The following table gives 7 crystals of space group P-43m that contain tin together with their band gap, density and lattice parameter a, as obtained from PBE calculations run in GPAW 26.7.0.

| crystal | band gap (eV) | density (g/cm³) | a (Å) |
|---|---|---|---|
| V4Co4Si3Sn | 0.525 | 6.32 | 5.527 |
| ZrTi3Ni4Sn4 | 0.456 | 7.27 | 5.997 |
| Si7Sn | 0.222 | 2.96 | 5.616 |
| Si3Ge4Sn | 0.186 | 4.30 | 5.755 |
| CaMg7Sn4 | 0.000 | 3.46 | 6.905 |
| Ge3Sn4C | 0.000 | 5.63 | 5.924 |
| V4W4Si3Sn | 0.000 | 8.76 | 6.004 |

The band gap runs against the lattice parameter a here. In most pairs of crystals, the one with the larger lattice parameter a has the smaller band gap. Not every pair follows this pattern. Compare ZrTi3Ni4Sn4 and Si3Ge4Sn: ZrTi3Ni4Sn4 has the larger lattice parameter a, 5.997 Å to 5.755 Å, and still its band gap, 0.456 eV, is larger than the 0.186 eV of Si3Ge4Sn. Compare ZrTi3Ni4Sn4 and V4W4Si3Sn. Their lattice parameter a is very similar, 5.997 Å against 6.004 Å, while the band gap is 0.456 eV for ZrTi3Ni4Sn4 and 0.000 eV for V4W4Si3Sn.